**Maximum gap near the Fermi level and defect formation energy for sulfur interstitials**

The table lists maximum gap near the Fermi level and defect formation energy for 10 sulfur interstitials. I calculated all values with PBE in VASP 6.6.1.

\begin{tabular}{lrrrr}
\hline
crystal & crystal structure & defect & max. gap near the Fermi level (eV) & defect formation energy (eV) \\
\hline
TaCu3S4 & P-43m & S interstitial, cell of 33 atoms & 1.44 & 1.366 \\
LiTi2SbS6 & R3 & S interstitial, cell of 31 atoms & 0.29 & 0.930 \\
Sr4Se3S & Pm-3m & S interstitial, cell of 33 atoms & 2.24 & 0.929 \\
Cd5Te4S & R3m & S interstitial, cell of 31 atoms & 0.63 & 0.544 \\
Cd3Hg2SeS4 & R3m & S interstitial, cell of 31 atoms & 0.20 & 1.411 \\
GaInCu2S4 & I-4 & S interstitial, cell of 33 atoms & 0.41 & 1.895 \\
KCrP2S7 & C2 & S interstitial, cell of 34 atoms & 1.10 & 0.768 \\
Zn4TeSe2S & P3m1 & S interstitial, cell of 33 atoms & 0.45 & 1.400 \\
ZnS & P6\_3mc & S interstitial, cell of 37 atoms & 1.61 & 3.918 \\
SiS2 & I-42d & S interstitial, cell of 25 atoms & 2.34 & 1.484 \\
\hline
\end{tabular}

The maximum gap near the Fermi level is largest for the S interstitial in SiS2, with 2.34 eV, and smallest for the S interstitial in Cd3Hg2SeS4, with 0.20 eV. There is no obvious link between the maximum gap near the Fermi level and the defect formation energy in these data. All defects here are neutral. Their energies refer to exchange of atoms with the pure elements.